# Density of states near the Fermi level and Fermi velocity for crystals of the Cu3Au type

We calculated the density of states near the Fermi level and Fermi velocity of 8 crystals of the Cu3Au type at the rSCAN level with GPAW. The values are listed in the table below. The atomic positions and cell parameters used were those obtained from a previous PBE relaxation. The mean atomic mass requires no calculation, being determined by the composition of each crystal.

```json
[
  {"crystal": "Zn3Mo", "mean atomic mass (u)": 73, "DOS within 0.2 eV of the Fermi level (states/eV per atom)": 0.2, "mean Fermi velocity (×10⁵ m/s)": 5.0},
  {"crystal": "NbZn3", "mean atomic mass (u)": 72, "DOS within 0.2 eV of the Fermi level (states/eV per atom)": 0.3, "mean Fermi velocity (×10⁵ m/s)": 5.6},
  {"crystal": "MnZn3", "mean atomic mass (u)": 63, "DOS within 0.2 eV of the Fermi level (states/eV per atom)": 0.5, "mean Fermi velocity (×10⁵ m/s)": 6.7},
  {"crystal": "VZn3", "mean atomic mass (u)": 62, "DOS within 0.2 eV of the Fermi level (states/eV per atom)": 0.5, "mean Fermi velocity (×10⁵ m/s)": 3.7},
  {"crystal": "FeNi3", "mean atomic mass (u)": 58, "DOS within 0.2 eV of the Fermi level (states/eV per atom)": 0.6, "mean Fermi velocity (×10⁵ m/s)": 3.9},
  {"crystal": "GaNi3", "mean atomic mass (u)": 61, "DOS within 0.2 eV of the Fermi level (states/eV per atom)": 0.6, "mean Fermi velocity (×10⁵ m/s)": 3.0},
  {"crystal": "TiZn3", "mean atomic mass (u)": 61, "DOS within 0.2 eV of the Fermi level (states/eV per atom)": 0.8, "mean Fermi velocity (×10⁵ m/s)": 3.8},
  {"crystal": "Ni3Sb", "mean atomic mass (u)": 74, "DOS within 0.2 eV of the Fermi level (states/eV per atom)": 0.9, "mean Fermi velocity (×10⁵ m/s)": 2.7}
]
```

As a rule, though not in every case, the density of states near the Fermi level is lower for crystals whose Fermi velocity is higher. The trend does not hold for MnZn3 and Zn3Mo. The Fermi velocity is higher for MnZn3 (6.7 ×10⁵ m/s) than for Zn3Mo (5.0 ×10⁵ m/s), but the density of states near the Fermi level of MnZn3, 0.5 states/eV per atom, is higher than the 0.2 states/eV per atom of Zn3Mo.

Another such case involves FeNi3 and VZn3. Here FeNi3 has the higher Fermi velocity (3.9 ×10⁵ m/s versus 3.7 ×10⁵ m/s), whereas its density of states near the Fermi level (0.6 states/eV per atom) is higher than that of VZn3 (0.5 states/eV per atom). The mean density of states near the Fermi level is 0.5 states/eV per atom for the 5 crystals that contain zinc and 0.7 states/eV per atom for those that do not. The values of density of states near the Fermi level span the interval between 0.2 states/eV per atom, for Zn3Mo, and 0.9 states/eV per atom, for Ni3Sb.